Below are the mean nearest-neighbour distance, density and formation energy of 15 crystals of space group R3m. The values come from PBE calculations done in the unnamed plane-wave code, not from measurement.

<table>
<tr><th>crystal</th><th>mean nearest-neighbour distance (Å)</th><th>density (g/cm³)</th><th>formation energy (eV/atom)</th></tr>
<tr><td>AlCo8W3</td><td>2.454</td><td>12.1</td><td>-0.0200</td></tr>
<tr><td>Si9Pb</td><td>2.390</td><td>3.5</td><td>0.1554</td></tr>
<tr><td>In7As6P</td><td>2.656</td><td>5.2</td><td>-0.2367</td></tr>
<tr><td>AlGa7Sb6N2</td><td>2.419</td><td>5.3</td><td>0.0936</td></tr>
<tr><td>GaInCdO4</td><td>2.064</td><td>6.5</td><td>-1.4734</td></tr>
<tr><td>Ga2In2Sb3As</td><td>2.687</td><td>5.3</td><td>-0.1260</td></tr>
<tr><td>AlGaAsN</td><td>2.102</td><td>4.7</td><td>-0.1998</td></tr>
<tr><td>Ge3Sn</td><td>2.547</td><td>5.2</td><td>0.0447</td></tr>
<tr><td>GeSn4C3</td><td>2.264</td><td>6.3</td><td>0.7575</td></tr>
<tr><td>Ga4InBi5</td><td>2.809</td><td>6.8</td><td>0.0165</td></tr>
<tr><td>Al3Ga2Sb2N3</td><td>2.113</td><td>4.9</td><td>-0.3926</td></tr>
<tr><td>Al3Ga2Sb2P3</td><td>2.445</td><td>3.8</td><td>-0.3156</td></tr>
<tr><td>BaCaTi2O6</td><td>2.014</td><td>4.8</td><td>-3.0790</td></tr>
<tr><td>SiSn2C5</td><td>1.780</td><td>5.4</td><td>1.0800</td></tr>
<tr><td>CoNiPdIrSi8</td><td>2.373</td><td>6.1</td><td>-0.3854</td></tr>
</table>

The largest mean nearest-neighbour distance belongs to Ga4InBi5, at 2.809 Å. The smallest belongs to SiSn2C5, at 1.780 Å. For these crystals, knowing the mean nearest-neighbour distance tells you little about the formation energy.